**Crystals that contain oxygen: calculated net spin moment per atom and degree of spin polarisation near the Fermi level**

Listed below are 14 crystals that contain oxygen together with their net spin moment per atom and degree of spin polarisation near the Fermi level. These values were obtained from calculations with r2SCAN performed in VASP 6.6.1. Before these calculations, the structures were relaxed with PBEsol. The mean atomic mass required no calculation of the crystal and was obtained from the formula alone.

```
crystal    structure  net moment per atom (μB)  degree of spin polarisation (%)  mean atomic mass (u)
HfVO4           R-3m                      0.17                              100                 48.90
LaCrAsO       P4/nmm                      0.67                               21                 70.46
CuSnO3           R-3                      0.20                              100                 46.05
AlRuSb2O6       C2/m                      0.10                               87                 46.76
BaSrRu2O6      Fm-3m                      0.41                               58                 52.31
LaFe2SbO6        R32                      0.88                               34                 46.84
KLaNbRuO6      F-43m                      0.10                              100                 46.80
Sr2MgOsO6      Fm-3m                      0.20                              100                 48.58
Pr2CuO4       I4/mmm                      0.50                               83                 58.48
ErTaO4         I-4m2                      0.50                              100                 68.70
FeHO2           Cmcm                      1.24                               32                 22.21
ScFe2BiO6     P4/mmm                      0.63                               57                 46.16
CeMnSbO       P4/nmm                      1.05                                8                 83.20
GaFe3O         Pm-3m                      1.34                               23                 50.65
```

Separating the 4 crystals that contain iron from the others gave a mean degree of spin polarisation near the Fermi level of 36 % for the former and 76 % for the latter. The degree of spin polarisation near the Fermi level and the net spin moment per atom tended to move in opposite directions: where the degree of spin polarisation near the Fermi level was higher, the net spin moment per atom was usually smaller. A comparison of CuSnO3 and AlRuSb2O6 gave a contrary result: CuSnO3 had a higher degree of spin polarisation near the Fermi level (100 %, against 87 % for AlRuSb2O6), but its net spin moment per atom was larger (0.20 μB, against 0.10 μB).